# Computed degree of spin polarisation near the Fermi level, net spin moment per atom, Fermi velocity and density of states near the Fermi level for crystals of space group R-3m

Here are the degree of spin polarisation near the Fermi level, net spin moment per atom, Fermi velocity and density of states near the Fermi level of 7 crystals of space group R-3m, as obtained from TPSS calculations with VASP. The crystal structures were relaxed with PBEsol beforehand, and these calculations use those geometries.

```
crystal  degree of spin polarisation (%)  net moment per atom (μB)  mean Fermi velocity (×10⁵ m/s)  DOS within 0.2 eV of the Fermi level (states/eV per atom)
CoRu                                  16                       0.5                            4.31                                                        1.3
NiPt                                  62                       0.5                            3.81                                                        1.2
NiPd                                  75                       0.5                            3.12                                                        1.3
CoIr                                   9                       0.8                            4.16                                                        1.3
CoRh                                  29                       1.1                            3.71                                                        1.4
MnCoS2                                 5                       1.4                            4.22                                                        0.6
FeCo                                  51                       2.1                            3.12                                                        1.0
```

The degree of spin polarisation near the Fermi level and the Fermi velocity tend to move in opposite directions in this table. CoRu has a higher degree of spin polarisation near the Fermi level than CoIr (16 % vs. 9 %), yet the Fermi velocity of CoRu is higher: 4.31 ×10⁵ m/s vs. 4.16 ×10⁵ m/s. The extremes of the degree of spin polarisation near the Fermi level are NiPd at 75 % and MnCoS2 at 5 %.